# Young's modulus, elastic constant C13 and formation energy in a set of crystals of space group R3m

Here we have calculated the Young's modulus, elastic constant C13 and formation energy for 12 crystals of space group R3m, using PET-OMat-S as the method and UPET as the program, and collected the results in a table.

| crystal | Young's modulus (GPa) | C13 (GPa) | formation energy (eV/atom) |
|---|---|---|---|
| HgCdTe2 | 36 | 20.16 | −0.307 |
| Zn3HgTe3Se | 48 | 24.55 | −0.399 |
| AlIn6As3P4 | 76 | 29.41 | −0.259 |
| Si7Ge3 | 137 | 31.10 | 0.017 |
| Cu3Ag2BrCl4 | 24 | 33.11 | −0.501 |
| ZnBe3Se3S | 112 | 35.66 | −0.803 |
| AlGa4P3N2 | 137 | 51.23 | −0.339 |
| GdYPt2Sb2 | 121 | 65.34 | −1.187 |
| Al2NiCu | 119 | 77.18 | −0.124 |
| HfCrCN | 347 | 116.82 | −0.769 |
| TiNbSiC | 130 | 125.90 | −0.590 |
| Nb4MoCN4 | 220 | 224.39 | −0.695 |

Reading down the column, we find that the elastic constant C13 is highest for Nb4MoCN4, at 224.39 GPa, and lowest for HgCdTe2, at 20.16 GPa. The elastic constant C13 and the Young's modulus generally go up together here: where the elastic constant C13 is higher, the Young's modulus is usually higher too. Not every pair follows the trend, however. Al2NiCu has a higher elastic constant C13 than Si7Ge3, with 77.18 GPa compared with 31.10 GPa, but its Young's modulus of 119 GPa is lower than the 137 GPa of Si7Ge3. The mean elastic constant C13 is 155.70 GPa for the 3 crystals that contain carbon and 40.86 GPa for the crystals that remain. It is worth remembering that such calculations say nothing about whether each of these crystals can be produced, and a few of them exist only on paper.